# Calculated formation energy and lattice parameter a of crystals of space group Imma that contain fluorine

The formation energy and lattice parameter a given here for 10 crystals of space group Imma that contain fluorine come from PBE+U calculations in VASP 6.6.1.

```
crystal    formation energy (eV/atom)  a (Å)
VCoAg2F7                       -2.271   7.62
CsFePdF5                       -2.364   6.83
CsNi2F5                        -2.414   6.65
CsZnNiF6                       -2.472   7.34
NbFeO2F2                       -2.583   5.52
MgCrAg2F7                      -2.628   7.39
RbFePbF5                       -2.632   6.40
RbVCuF5                        -2.703   6.18
Na2ZnCrF7                      -2.952   7.32
RbMgFeF6                       -3.196   7.29
```

The lattice parameter a is largest for VCoAg2F7 and smallest for NbFeO2F2, at 7.62 Å and 5.52 Å. The lattice parameter a and the formation energy show no clear relation in this table.

CsZnNiF6 and RbMgFeF6 are close in lattice parameter a, at 7.34 Å and 7.29 Å, yet far apart in formation energy, at -2.472 eV/atom and -3.196 eV/atom. Of the crystals, 4 contain iron. Their mean lattice parameter a is 6.51 Å, against 7.08 Å for the rest.

Some of these crystals exist only on paper, and calculations of this kind do not show whether all of them can be made.